### Point defects in crystals that contain barium: density of states near the Fermi level, distance to the site's neighbours and change in volume per atom

Listed below are 10 point defects in crystals that contain barium with their density of states near the Fermi level, distance to the site's neighbours and change in volume per atom, as calculated with r2SCAN in the unnamed code.

| crystal | crystal structure | defect | DOS within 0.4 eV of the Fermi level (states/eV per atom) | mean distance to neighbours (Å) | change in volume (%) |
|---|---|---|---|---|---|
| AcBa3 | P6_3/mmc | La-doped, cell of 24 atoms | 1.7 | 4.1925 | −2.320 |
| BaRuO3 | R-3m | In-doped, cell of 30 atoms | 0.6 | 2.1575 | 2.927 |
| Ba2IrO4 | I4/mmm | S-doped, cell of 35 atoms | 0.5 | 2.3258 | 3.076 |
| Ba10Al10InBi | Pmm2 | 10% Y | 0.5 | 3.9473 | −1.854 |
| Ba3Al3Ga2 | P6_3/mmc | Li-doped, cell of 32 atoms | 0.4 | 2.6889 | 1.049 |
| BaSi2 | CdI2 type | 11.1% Ta | 0.4 | 2.7557 | −3.356 |
| BaPtSi3 | I4mm | Rb-doped, cell of 25 atoms | 0.3 | 3.3726 | −0.282 |
| Ba2NaTa3O9 | P-3m1 | S-doped, cell of 30 atoms | 0.2 | 2.3942 | 2.959 |
| BaZn2P2 | I4/mmm | 10% Ga | 0.1 | 2.4235 | 0.341 |
| ThBaTe4 | C2/m | I-doped, cell of 36 atoms | 0.1 | 3.3149 | 0.364 |

A larger distance to the site's neighbours mostly went together with a smaller change in volume per atom. An exception was Ba10Al10InBi with 10% Y: its distance to the site's neighbours of 3.9473 Å was larger than the 2.7557 Å of BaSi2 with 11.1% Ta, yet its change in volume per atom, −1.854 %, was larger than that of BaSi2 with 11.1% Ta, −3.356 %.

The largest distance to the site's neighbours was calculated for La-doped AcBa3, at 4.1925 Å, and the smallest distance to the site's neighbours for In-doped BaRuO3, at 2.1575 Å. For S-doped Ba2NaTa3O9 the distance to the site's neighbours came to 2.3942 Å and for BaZn2P2 with 10% Ga to 2.4235 Å, almost the same, yet the change in volume per atom was 2.959 % for S-doped Ba2NaTa3O9 and 0.341 % for BaZn2P2 with 10% Ga. Divided into the 3 crystals that contain oxygen and the remaining ones, the table gave mean values of distance to the site's neighbours of 2.2925 Å and 3.2422 Å.